The table below lists the band gap, electron affinity and ionisation energy of 7 films that contain oxygen. All values were calculated with BLYP in VASP 6.6.1. All structures were first relaxed with PBE. Only then were the listed properties calculated, with a different method.

<table>
<tr><th>crystal</th><th>crystal structure</th><th>film</th><th>band gap (eV)</th><th>electron affinity (eV)</th><th>ionisation energy (eV)</th></tr>
<tr><td>HfGeO4(100)</td><td>Cmmm</td><td>13.2 Å</td><td>1.10</td><td>6.62</td><td>7.7</td></tr>
<tr><td>In2Ge2O7(110)</td><td>C2/m</td><td>15.9 Å</td><td>1.46</td><td>5.80</td><td>7.3</td></tr>
<tr><td>AgReO4(001)</td><td>I4_1/a</td><td>5.8 Å</td><td>2.38</td><td>4.97</td><td>7.3</td></tr>
<tr><td>SiO2(0001)</td><td>P3_121</td><td>5.5 Å</td><td>3.35</td><td>4.83</td><td>8.2</td></tr>
<tr><td>CO2(001)</td><td>P4_12_12</td><td>9.9 Å</td><td>5.57</td><td>3.53</td><td>9.1</td></tr>
<tr><td>MgZnO2(11-20)</td><td>P3m1</td><td>8.2 Å</td><td>2.17</td><td>3.45</td><td>5.6</td></tr>
<tr><td>ZrO2(100)</td><td>Pca2_1</td><td>10.6 Å</td><td>3.74</td><td>3.21</td><td>7.0</td></tr>
</table>

The electron affinity ranges from 3.21 eV for ZrO2(100) to 6.62 eV for HfGeO4(100). The band gap and the electron affinity tend to run in opposite directions here. Where the band gap is larger, the electron affinity is mostly smaller. Compare SiO2(0001) with MgZnO2(11-20): the band gap of SiO2(0001) is larger (3.35 eV against 2.17 eV), while its electron affinity is larger (4.83 eV against 3.45 eV). This runs against the tendency.